Below are the maximum gap near the Fermi level, change in volume per atom and distance to the site's neighbours of 20 point defects in crystals that contain sulfur. Each value comes from a PBE+D3(BJ) calculation carried out in GPAW.

```
crystal,crystal structure,defect,max. gap near the Fermi level (eV),change in volume (%),mean distance to neighbours (Å)
ZrHfSeS3,P3m1,"I-doped, cell of 24 atoms",0.3,3.19,2.9439
Ga2SeS,R3m,"Te-doped, cell of 28 atoms",1.1,2.95,2.6482
WS2,P6_3/mmc,"Te-doped, cell of 24 atoms",0.8,2.90,2.6977
W3MoSe4S4,P3m1,"Bi-doped, cell of 36 atoms",0.4,2.14,2.8864
SnSeS,P3m1,"Cl-doped, cell of 24 atoms",0.3,1.17,2.7814
HfS2,CdI2 type,"La-doped, cell of 27 atoms",1.1,1.07,2.8452
Hf5Se2S8,P-3m1,"I-doped, cell of 45 atoms",0.2,0.89,2.9478
MoSeS,P-3m1,"Sb-doped, cell of 36 atoms",0.3,0.87,2.7172
Sn2SeS3,P3m1,"Cl-doped, +1% biaxial strain in the (0001) plane, cell of 24 atoms",0.5,0.46,2.7742
ZrSnSe3S,P3m1,"Br-doped, −1% biaxial strain in the (0001) plane, cell of 24 atoms",0.3,0.38,2.8032
MoS2,P6_3/mmc,"Cl-doped, cell of 24 atoms",0.5,0.03,2.5039
Mo4SeS7,Pm,7.14% As,0.4,-0.38,2.5171
WSeS,Cm,12.5% As,0.7,-0.47,2.5531
Mo4Se3S5,P3m1,"As-doped, cell of 36 atoms",0.4,-0.64,2.5332
ZrHfSe2S2,P-3m1,"Cl-doped, cell of 24 atoms",0.4,-1.03,2.6461
GaIn3Se3S,P3m1,"Zn-doped, cell of 32 atoms",0.4,-1.05,2.5154
MoTeS,Cm,"V-doped, cell of 27 atoms",0.6,-1.18,2.6028
Ga4In4Se7S,P3m1,8.33% Zn,0.4,-1.24,2.4476
Hf2SeS3,P3m1,"Sc-doped, −1.5% biaxial strain in the (0001) plane, cell of 24 atoms",0.3,-1.36,2.5450
Al4TeSeS2,P3m1,"Zn-doped, cell of 32 atoms",0.7,-1.65,2.4235
```

The distance to the site's neighbours and the change in volume per atom largely go together: a larger distance to the site's neighbours usually comes with a larger change in volume per atom. Not every pair fits, however. Compared with Cl-doped MoS2, V-doped MoTeS has the larger distance to the site's neighbours, 2.6028 Å against 2.5039 Å, and still its change in volume per atom of -1.18 % is smaller than the 0.03 % of Cl-doped MoS2. Averaged over the 3 crystals that contain tungsten, the change in volume per atom comes to 1.52 %. For the remaining crystals the mean is 0.15 %. For Te-doped Ga2SeS and Cl-doped ZrHfSe2S2, the distances to the site's neighbours nearly agree at 2.6482 Å and 2.6461 Å, while the changes in volume per atom, 2.95 % and -1.03 %, are clearly apart. Among these crystals, Zn-doped Al4TeSeS2 has the smallest change in volume per atom, -1.65 %, and I-doped ZrHfSeS3 the largest, 3.19 %.